For 15 crystals that contain arsenic the calculated volume per atom, band gap and formation energy are given below. The calculations used WC and were run in SIESTA. Unlike the other columns, the mean atomic mass is taken from the formula rather than calculated.

| crystal | structure | volume per atom (Å³) | band gap (eV) | mean atomic mass (u) | formation energy (eV/atom) |
|---|---|---|---|---|---|
| LaAsO4 | I4_1/a | 13.291 | 3.7 | 46.30 | −2.31 |
| Al2AsP | R3m | 22.018 | 1.3 | 39.96 | −0.53 |
| Al3As2P | Imm2 | 22.436 | 1.4 | 43.63 | −0.51 |
| Ag3AsO3 | R3c | 13.921 | 1.9 | 63.79 | −0.51 |
| Mg4ZnHgAs4 | P3m1 | 20.722 | 0.2 | 66.29 | −0.47 |
| AlGaAsP | R3m | 21.910 | 1.2 | 50.65 | −0.43 |
| Al5SbAs3P | Cm | 23.791 | 0.7 | 51.24 | −0.42 |
| Ga4AsP3 | Pm | 21.104 | 1.1 | 55.84 | −0.37 |
| Ga2In2AsP3 | Pmm2 | 23.700 | 0.6 | 67.12 | −0.26 |
| AlIn3As4 | R3m | 27.249 | 0.0 | 83.89 | −0.25 |
| NaCuAs | P6_3/mmc | 20.112 | 0.0 | 53.82 | −0.14 |
| Zn2SiSnAs4 | I-4 | 23.554 | 0.5 | 72.16 | −0.11 |
| GaInSbAs | R3m | 29.181 | 0.0 | 95.31 | −0.10 |
| Ga2InBiAs2 | P3m1 | 27.998 | 0.0 | 102.18 | −0.08 |
| AgAsS | Pnma | 23.237 | 0.0 | 71.62 | −0.05 |

Among the 4 crystals that contain indium, the mean band gap is 0.1 eV, compared with 1.1 eV for the remaining ones. Crystals with a higher formation energy tend to have a smaller band gap, though not in every case.

For Ga4AsP3 and Mg4ZnHgAs4 the order is different: Ga4AsP3 has the higher formation energy (−0.37 eV/atom versus −0.47 eV/atom), while its band gap (1.1 eV) is larger than that of Mg4ZnHgAs4 (0.2 eV). Zn2SiSnAs4 likewise does not follow the pattern when set beside AlIn3As4. With −0.11 eV/atom against −0.25 eV/atom, its formation energy is higher, while its band gap is larger: 0.5 eV for Zn2SiSnAs4 and 0.0 eV for AlIn3As4.